Single layers: band gap, ionisation energy and electron affinity

The table lists the band gap, ionisation energy and electron affinity of 12 single layers, calculated with HSE03 in VASP. The crystal structures were relaxed beforehand with PBEsol.

| crystal | band gap (eV) | ionisation energy (eV) | electron affinity (eV) |
|---|---|---|---|
| PbO | 3.31 | 5.1 | 1.831 |
| TiCdCl6 | 3.16 | 8.6 | 5.416 |
| TiCdBrCl5 | 2.87 | 8.2 | 5.348 |
| CoNiBr4 | 2.72 | 7.0 | 4.323 |
| Sn3Se2S2O2 | 2.29 | 6.7 | 4.446 |
| MoS2 | 2.14 | 6.2 | 4.060 |
| ZrHfS6 | 1.73 | 6.4 | 4.660 |
| ZnTe | 1.65 | 5.5 | 3.813 |
| ZrHf2SeS5 | 1.59 | 6.6 | 5.019 |
| BaBi2Te4 | 1.53 | 6.0 | 4.463 |
| PbSb2Te4 | 1.03 | 5.3 | 4.225 |
| In2Se3 | 0.93 | 6.6 | 5.664 |

The ionisation energy is highest for TiCdCl6 and lowest for PbO, with values of 8.6 eV and 5.1 eV. The ionisation energy mostly follows the electron affinity. A crystal whose electron affinity is larger usually also has a higher ionisation energy. ZrHfS6 and CoNiBr4 break the pattern. ZrHfS6 has the larger electron affinity, 4.660 eV to 4.323 eV, but its ionisation energy is lower, 6.4 eV to 7.0 eV. In2Se3 and TiCdBrCl5 also go against the trend: In2Se3 has the larger electron affinity (5.664 eV against 5.348 eV), yet its ionisation energy is lower than that of TiCdBrCl5 (6.6 eV against 8.2 eV). The mean ionisation energy is 5.6 eV for the 3 crystals that contain tellurium and 6.8 eV for all others.